## Point defects in crystals that contain gallium and their computed change in volume per atom and distance to the site's neighbours

Below are change in volume per atom and distance to the site's neighbours of 10 point defects in crystals that contain gallium. They come from GFN1-xTB calculations run in tblite.

| crystal | crystal structure | defect | change in volume (%) | mean distance to neighbours (Å) |
|---|---|---|---|---|
| Ga6BiAs5 | Cm | Si-doped, cell of 36 atoms | 0.04 | 2.3898 |
| Al2Ga2InAs5 | R3m | Si-doped, cell of 30 atoms | -0.12 | 2.3559 |
| Al3Ga4P7 | R3m | 8.33% Si | 0.28 | 2.2884 |
| Al2Ga3As5 | R3m | Se-doped, cell of 40 atoms | 1.63 | 2.5594 |
| Al2GaAs3 | P3m1 | 11.1% Si | 0.42 | 2.3725 |
| AlGaInP3 | P3m1 | Zn-doped, cell of 36 atoms | 0.81 | 2.5833 |
| Al3Ga5As8 | P3m1 | Si-doped, cell of 48 atoms | 0.48 | 2.3572 |
| Al2Ga3As4P | R3m | 6.25% S | 0.91 | 2.4737 |
| GaInAsP | Cm | Te-doped, cell of 24 atoms | 2.21 | 2.7891 |
| AlGa4As5 | I-4 | Sn-doped, cell of 30 atoms | 2.32 | 2.6173 |

For the distance to the site's neighbours, Al3Ga4P7 with 8.33% Si marks the low end of the table and Te-doped GaInAsP the high end. As a tendency, a larger distance to the site's neighbours goes with a larger change in volume per atom. The tendency does not hold for Si-doped Ga6BiAs5 and Si-doped Al3Ga5As8. Si-doped Ga6BiAs5 has a larger distance to the site's neighbours (2.3898 Å vs. 2.3572 Å). Its change in volume per atom is nonetheless smaller (0.04 % vs. 0.48 %). The 3 crystals that contain indium have a mean distance to the site's neighbours of 2.5761 Å. The others average 2.4369 Å.